**Films with (11-20) faces: surface energy and mean nearest-neighbour distance**

Values for surface energy and mean nearest-neighbour distance of 7 films with (11-20) faces come from SevenNet-0+D3(BJ) calculations run in SevenNet.

```
crystal         crystal structure   film  surface energy (J/m²)  mean nearest-neighbour distance (Å)
HgCdSe2(11-20)               P3m1  6.6 Å                    0.3                               2.6202
NaYSO(11-20)                 P3m1  8.5 Å                    0.5                               2.2033
Ga2AsP(11-20)                 R3m  7.8 Å                    0.9                               2.3594
La3YO6(11-20)                P3m1  3.8 Å                    1.1                               2.2083
NaRhO2(11-20)                R-3m  6.2 Å                    1.5                               2.0911
MgSnN2(11-20)                P3m1  6.9 Å                    1.5                               2.0230
ZnSiN2(11-20)                R-3m  4.2 Å                    2.6                               1.8912
```

At 2.6202 Å, the mean nearest-neighbour distance of HgCdSe2(11-20) is the largest here. The mean nearest-neighbour distance of ZnSiN2(11-20), 1.8912 Å, is the smallest. A larger mean nearest-neighbour distance usually goes with a lower surface energy. Compare Ga2AsP(11-20) and NaYSO(11-20): the mean nearest-neighbour distance of Ga2AsP(11-20) is larger (2.3594 Å against 2.2033 Å), while its surface energy is higher (0.9 J/m² against 0.5 J/m²).